### The maximum shift of a host atom and maximum gap near the Fermi level of point defects in crystals that contain scandium from calculations

Below, the table shows the maximum shift of a host atom and maximum gap near the Fermi level of 12 point defects in crystals that contain scandium, as we calculate them with PBE in VASP.

```json
[
  {"crystal": "Sc2GaN3", "crystal structure": "P-3m1", "defect": "N vacancy (next to 3 Ga and 3 Sc), cell of 23 atoms", "max. shift of a host atom (Å)": 0.057, "max. gap near the Fermi level (eV)": 0.208},
  {"crystal": "ScInAu2O4", "crystal structure": "P-3m1", "defect": "O vacancy (next to 1 Au and 3 Sc), cell of 31 atoms", "max. shift of a host atom (Å)": 0.920, "max. gap near the Fermi level (eV)": 0.532},
  {"crystal": "Y2Sc2AlN5", "crystal structure": "Cm", "defect": "Al-on-Y antisite (site 1 of 2), cell of 30 atoms", "max. shift of a host atom (Å)": 0.186, "max. gap near the Fermi level (eV)": 0.654},
  {"crystal": "ScSb3Te4Se2", "crystal structure": "–", "defect": "Te-on-Se antisite (3-fold site), sheet, cell of 20 atoms", "max. shift of a host atom (Å)": 0.180, "max. gap near the Fermi level (eV)": 0.812},
  {"crystal": "Sc5InN6", "crystal structure": "P2/m", "defect": "In-on-Sc antisite (site 3 of 3), cell of 24 atoms", "max. shift of a host atom (Å)": 0.060, "max. gap near the Fermi level (eV)": 0.953},
  {"crystal": "ScTaPb2O6", "crystal structure": "Amm2", "defect": "Ta-on-Pb antisite, cell of 30 atoms", "max. shift of a host atom (Å)": 0.769, "max. gap near the Fermi level (eV)": 1.348},
  {"crystal": "ScAlCu2O4", "crystal structure": "P-3m1", "defect": "Sc vacancy, cell of 31 atoms", "max. shift of a host atom (Å)": 0.142, "max. gap near the Fermi level (eV)": 1.535},
  {"crystal": "ScAlInN3", "crystal structure": "P3m1", "defect": "H interstitial, cell of 25 atoms", "max. shift of a host atom (Å)": 0.230, "max. gap near the Fermi level (eV)": 1.661},
  {"crystal": "ScGaN2", "crystal structure": "Cm", "defect": "H interstitial, +1% biaxial strain in the (11-20) plane, cell of 33 atoms", "max. shift of a host atom (Å)": 0.918, "max. gap near the Fermi level (eV)": 1.888},
  {"crystal": "Cs3ScV2O8", "crystal structure": "P-3m1", "defect": "Cs vacancy (12-fold site), cell of 27 atoms", "max. shift of a host atom (Å)": 0.371, "max. gap near the Fermi level (eV)": 3.057},
  {"crystal": "Sc2AlInO6", "crystal structure": "R3", "defect": "Al-on-In antisite, cell of 40 atoms", "max. shift of a host atom (Å)": 0.269, "max. gap near the Fermi level (eV)": 3.696},
  {"crystal": "ScAl2GaO6", "crystal structure": "R3", "defect": "Ga-on-Al antisite (site 1 of 2), cell of 40 atoms", "max. shift of a host atom (Å)": 0.080, "max. gap near the Fermi level (eV)": 4.048}
]
```

For this set of crystals, knowing the maximum shift of a host atom tells us little about the maximum gap near the Fermi level. The 6 crystals that contain oxygen have a mean maximum gap near the Fermi level of 2.369 eV, while the others average 1.029 eV. At 4.048 eV, the maximum gap near the Fermi level of the Ga-on-Al antisite in ScAl2GaO6 is the largest maximum gap near the Fermi level in the table. The smallest maximum gap near the Fermi level belongs to the N vacancy in Sc2GaN3, with 0.208 eV.